The table below lists 10 crystals of space group R3m that contain arsenic with their Debye temperature, elastic constant C33, volume per atom and estimated Vickers hardness. All of these values come from PBEsol calculations run in VASP 6.6.1.

| crystal | elastic Debye temperature (K) | C33 (GPa) | volume per atom (Å³) | estimated Vickers hardness (GPa) |
|---|---|---|---|---|
| Al3BAs4 | 402.06 | 177.4 | 20.635 | 6.59 |
| AlGa2In2As5 | 285.24 | 126.1 | 24.913 | 4.89 |
| GaBAsP | 515.63 | 248.3 | 16.748 | 11.21 |
| AlGa3Sb3As | 277.93 | 112.7 | 27.302 | 4.98 |
| GaBAs2 | 437.39 | 225.6 | 17.990 | 9.73 |
| GaIn4As5 | 248.34 | 109.4 | 27.146 | 4.21 |
| Al4SbAs3 | 348.46 | 130.3 | 24.449 | 5.43 |
| Al2SbAs | 320.78 | 120.0 | 26.051 | 4.97 |
| Al3In2As2P3 | 355.01 | 138.0 | 23.346 | 5.56 |
| AlGaIn3As5 | 270.71 | 116.9 | 26.015 | 4.59 |

The volume per atom is largest for AlGa3Sb3As (27.302 Å³) and smallest for GaBAsP (16.748 Å³). If you sort by volume per atom, the elastic constant C33 tends to drop as you go along. It is a tendency, not a strict rule. Not every pair fits. For AlGa3Sb3As the volume per atom is 27.302 Å³ and for GaIn4As5 it is 27.146 Å³, so AlGa3Sb3As is ahead there. Its elastic constant C33, however, is higher: 112.7 GPa for AlGa3Sb3As, 109.4 GPa for GaIn4As5.